The following table holds calculated values of the formation energy, band gap and mean nearest-neighbour distance for 10 crystals of space group P3m1. The calculations were done with LDA in GPAW.

| crystal | formation energy (eV/atom) | band gap (eV) | mean nearest-neighbour distance (Å) |
|---|---|---|---|
| TaGe2B | 0.28 | 0.0 | 2.2742 |
| LaYSe3 | -1.87 | 1.5 | 2.8603 |
| TaWMoP3 | -0.77 | 0.0 | 2.4426 |
| InAu2Sn | -0.05 | 0.0 | 2.7238 |
| SiGe11 | 0.01 | 0.2 | 2.4232 |
| Hf3Mo3C2N4 | -0.93 | 0.0 | 2.1954 |
| TiFe8W2Mo | -0.22 | 0.0 | 2.3891 |
| AlInAsP | -0.34 | 0.9 | 2.4511 |
| Si2Ge | 0.02 | 0.4 | 2.3649 |
| TiSi3C4 | -0.15 | 1.0 | 1.8904 |

No clear tendency is found when the formation energy is compared with the band gap in this set. The mean band gap is 0.0 eV among the 3 crystals that contain molybdenum and 0.6 eV among the others.